The table lists the band gap and volume per atom of 10 crystals that contain cadmium, calculated with PBE+D3(BJ) in GPAW 26.7.0. The mean atomic mass is not a computed result. It follows from the chemical formula.

| crystal | band gap (eV) | mean atomic mass (u) | volume per atom (Å³) |
|---|---|---|---|
| MgCdAsCl (P3m1) | 0.0 | 62 | 27.7 |
| CdSiS3 (P3m1) | 0.0 | 47 | 19.1 |
| HgCdSe2 (Pmn2_1) | 0.0 | 118 | 29.0 |
| CdSnO2 (Pmm2) | 0.3 | 66 | 16.5 |
| CdSnS3 (R-3) | 0.5 | 65 | 21.9 |
| ZnCd2SeS2 (P3m1) | 0.7 | 72 | 24.1 |
| ZrCdBr2O2 (P4mm) | 1.4 | 66 | 18.9 |
| Cd2I3Cl (R-3m) | 1.9 | 107 | 33.5 |
| CdHgBr2Cl2 (Pm) | 1.9 | 91 | 27.7 |
| ZnCdC2O6 (R-3) | 3.2 | 30 | 10.6 |

The volume per atom ranges from 10.6 Å³ for ZnCdC2O6 to 33.5 Å³ for Cd2I3Cl. A larger volume per atom generally goes with a higher mean atomic mass. An exception is MgCdAsCl. With a larger volume per atom than CdSnO2 (27.7 Å³ and 16.5 Å³), it has the lower mean atomic mass (62 u and 66 u). Dividing the table by whether the crystals contain oxygen gives 3 crystals with a mean volume per atom of 15.3 Å³ and a remainder with a mean of 26.1 Å³.

Whether each of these crystals can be synthesised is not established by such calculations. Some of them exist only on paper.